**Calculated mean nearest-neighbour distance and maximum zone-centre phonon frequency without LO shift for crystals that contain sodium**

I ran MACE-MPA-0 calculations in MACE 0.3.16 for 17 crystals that contain sodium and collected their mean nearest-neighbour distance and maximum zone-centre phonon frequency without LO shift in the table below. I did not calculate the mean atomic mass. It is fixed by the formula of each crystal.

```
crystal         structure  mean nearest-neighbour distance (Å)  max. phonon at Γ, no LO shift (cm⁻¹)  mean atomic mass (u)
KNaSe        half-Heusler                                3.173                                 147.4                  47.0
Na2CdSn          P6_3/mmc                                3.117                                 165.8                  69.3
Na3InSe2             Pmmm                                2.829                                 260.4                  57.0
Na2Ag2BrCl3          Pmm2                                2.813                                 176.9                  56.0
Na7Pt4Sb               R3                                2.776                                 209.8                  88.6
NaLaHf2Se6           Amm2                                2.682                                 239.0                  99.3
Na3Zr3In2C2         P-4m2                                2.486                                 452.8                  59.6
Na2Nb2Se3O3            R3                                2.377                                 531.8                  51.7
K2NaFeF6            Fm-3m                                2.207                                 473.5                  27.1
NaLaZr2O6           I-42m                                2.203                                 754.1                  44.0
Na7LiO4              C2/m                                2.170                                 753.5                  19.3
KNa2LiO2             I4mm                                2.147                                 839.1                  20.7
NaCa2Ta3O10        P4/mmm                                2.076                                 919.3                  50.4
NaFeSn2O6            C2/c                                2.040                                 644.2                  41.2
NaGa2CuO4           P-6m2                                1.978                                 670.5                  36.2
NaInCu2O4            Amm2                                1.967                                 603.1                  41.1
Na3NbH6O7              R3                                1.482                                3187.3                  16.5
```

Of all entries, Na3NbH6O7 comes out with the highest maximum zone-centre phonon frequency without LO shift (3187.3 cm⁻¹). The lowest maximum zone-centre phonon frequency without LO shift is that of KNaSe, at 147.4 cm⁻¹. On the whole, the maximum zone-centre phonon frequency without LO shift is lower where the mean nearest-neighbour distance is larger. I note NaLaZr2O6 against NaInCu2O4 as an exception: the mean nearest-neighbour distance is 2.203 Å vs. 1.967 Å, so the mean nearest-neighbour distance of NaLaZr2O6 is larger, while its maximum zone-centre phonon frequency without LO shift, 754.1 cm⁻¹, is higher than the 603.1 cm⁻¹ I get for NaInCu2O4. Likewise, KNa2LiO2 does not follow the trend when set against NaGa2CuO4: with 2.147 Å its mean nearest-neighbour distance is larger than the 1.978 Å of NaGa2CuO4, and still its maximum zone-centre phonon frequency without LO shift is higher (839.1 cm⁻¹ vs. 670.5 cm⁻¹). Among the entries, 9 crystals contain oxygen. Their mean maximum zone-centre phonon frequency without LO shift is 989.2 cm⁻¹, while the others average 265.7 cm⁻¹.